### The band gap and lattice parameter c of crystals of space group Cmcm that contain arsenic from calculation

For 13 crystals of space group Cmcm that contain arsenic, the band gap and lattice parameter c listed in the table are results of calculations carried out with VASP at the PBE level.

| crystal | band gap (eV) | c (Å) |
|---|---|---|
| Ag2AuAs | 0.00 | 7.4126 |
| AsPO4 | 1.42 | 6.8905 |
| MnAsO4 | 0.00 | 6.5325 |
| Cs2PdAs2 | 0.94 | 6.4630 |
| FeAsO4 | 0.00 | 6.4509 |
| TaAsO4 | 1.81 | 6.2092 |
| K2AgAs | 1.06 | 6.1388 |
| K2LiAs | 0.64 | 6.0261 |
| Na2AuAs | 0.38 | 5.8615 |
| Al2GaAs3 | 0.00 | 5.7737 |
| Na2PdAs2 | 0.23 | 5.7704 |
| Na2PtAs2 | 0.00 | 5.5929 |
| Na2NiAs2 | 0.00 | 5.3261 |

No consistent connection between the lattice parameter c and the band gap emerges from these data. Replacing one element by the next heavier member of its group, as in Na2NiAs2 0.00 eV, Na2PdAs2 0.23 eV, Na2PtAs2 0.00 eV, does not shift the band gap consistently in one direction. TaAsO4 and K2AgAs have nearly the same lattice parameter c, 6.2092 Å and 6.1388 Å, but clearly different band gaps, 1.81 eV and 1.06 eV.